Calculations with PBE in CP2K 2026.2 give the density of states near the Fermi level and work function of 8 films that contain sulfur. The table collects the results. Before these calculations, all structures were relaxed with PBEsol.

```
crystal      crystal structure                    film  DOS within 0.2 eV of the Fermi level (states/eV per atom)  work function (eV)
TiS(10-10)           NiAs type                   8.3 Å                                                        1.1                 3.8
Nb2GeS(010)               Imm2                   5.2 Å                                                        0.7                 4.2
NiS(10-10)           NiAs type                   8.8 Å                                                        0.7                 5.2
Cr3S4(001)                C2/m                   5.2 Å                                                        0.7                 5.4
TaNbCS(010)               Imm2                   9.5 Å                                                        0.5                 4.6
LuYS2(001)                   –  11 Å, Y at the surface                                                        0.5                 2.5
PdSeS(001)              P2_1/c                   8.7 Å                                                        0.3                 4.7
CuS(0001)             P6_3/mmc                  21.6 Å                                                        0.2                 3.8
```

For these crystals, the density of states near the Fermi level and the work function appear to be unrelated. The work function reaches its maximum for Cr3S4(001) and its minimum for LuYS2(001). The two values are 5.4 eV and 2.5 eV.